The table below lists Poisson's ratio, orbital moment of the most magnetic element and magnetocrystalline anisotropy energy for 10 crystals that contain cobalt, all calculated with r2SCAN in the unnamed code.

| crystal | structure | Poisson's ratio | orbital moment of the most magnetic element (μB) | magnetic anisotropy, positive for an easy axis (meV/atom) |
|---|---|---|---|---|
| Mn4Co3Pd | P4/mmm | 0.27 | 0.007 | 0.0313 |
| Mn4Co3Pt | P4/mmm | 0.28 | 0.011 | 0.3101 |
| MnCoRhGe | F-43m | 0.32 | 0.017 | 0.0000 |
| ZnFe2Co4Si | P4/mmm | 0.28 | 0.037 | −0.0135 |
| ZnFe2Co4Si | P4/nmm | 0.28 | 0.039 | 0.0103 |
| CoPt7 | Fm-3m | 0.36 | 0.043 | 0.0000 |
| Sc2AlCo | P4/mmm | 0.26 | 0.044 | 0.0100 |
| Sc2GaCo | P4/mmm | 0.25 | 0.044 | 0.0107 |
| CaCoNiGe2 | I-4m2 | 0.25 | 0.047 | −0.0480 |
| CaCoNiSn2 | I-4m2 | 0.35 | 0.071 | −0.0422 |

In this set, the magnetocrystalline anisotropy energy does not follow the Poisson's ratio in any recognizable way.